### Crystals that contain magnesium: band gap and elastic constant C44

For 7 crystals that contain magnesium, the band gap and elastic constant C44 were calculated with PBE+D3(BJ), using VASP. The results are given in the following table.

| crystal | band gap (eV) | C44 (GPa) |
|---|---|---|
| NaMgF3 (cubic perovskite) | 6.1 | 37.25 |
| LiMgF3 (cubic perovskite) | 6.0 | 31.39 |
| Li2MgO2 (P-3m1) | 5.2 | 102.53 |
| MgS (zinc blende) | 3.6 | 28.99 |
| MgI2 (CdI2 type) | 3.5 | 5.81 |
| Mg2IBr3 (P3m1) | 3.0 | 5.97 |
| Mg2PI (R3m) | 1.2 | 5.62 |

Crystals with a larger band gap generally also had a higher elastic constant C44. An exception to this tendency was NaMgF3: its band gap was larger than that of Li2MgO2 (6.1 eV against 5.2 eV), yet its elastic constant C44 was lower (37.25 GPa against 102.53 GPa).

The largest band gap in the table was found for NaMgF3 (6.1 eV), the smallest for Mg2PI (1.2 eV). A mean band gap of 2.6 eV was found for the 3 crystals that contain iodine, and one of 5.2 eV for the rest. Calculations with PBE+D3(BJ) generally underestimate band gaps relative to measurement.